## Calculated mean nearest-neighbour distance, density and formation energy for crystals of space group R3m that contain platinum

For 8 crystals of space group R3m that contain platinum, the mean nearest-neighbour distance, density and formation energy were calculated with PET-OMAD-S using UPET. The results are collected in the following table.

| crystal | mean nearest-neighbour distance (Å) | density (g/cm³) | formation energy (eV/atom) |
|---|---|---|---|
| CaZnGaPt | 2.6383 | 7.63 | −0.6237 |
| SrZnGaPt | 2.6917 | 7.82 | −0.6069 |
| Zn3Pt3Ge2 | 2.4861 | 11.82 | −0.2449 |
| Zn3Pt3Sn2 | 2.5873 | 11.30 | −0.1988 |
| Al2Cu4Pt | 2.5352 | 9.10 | −0.0590 |
| Cu3AgPt | 2.5871 | 12.28 | −0.0010 |
| AgPtRh3 | 2.6773 | 14.15 | 0.0959 |
| AgPtIr3 | 2.6984 | 19.91 | 0.1534 |

- In general, the density is higher where the formation energy is higher.
- The trend does not hold for all pairs. The formation energy of Al2Cu4Pt is higher than that of Zn3Pt3Ge2 (−0.0590 eV/atom against −0.2449 eV/atom), but its density is lower (9.10 g/cm³ against 11.82 g/cm³).
- Separating out the 3 crystals that contain silver gives a mean density of 15.45 g/cm³ for this subset and 9.53 g/cm³ for the others.
- Of all crystals listed, AgPtIr3 shows the highest density (19.91 g/cm³). At the other end of the range stands CaZnGaPt, with 7.63 g/cm³.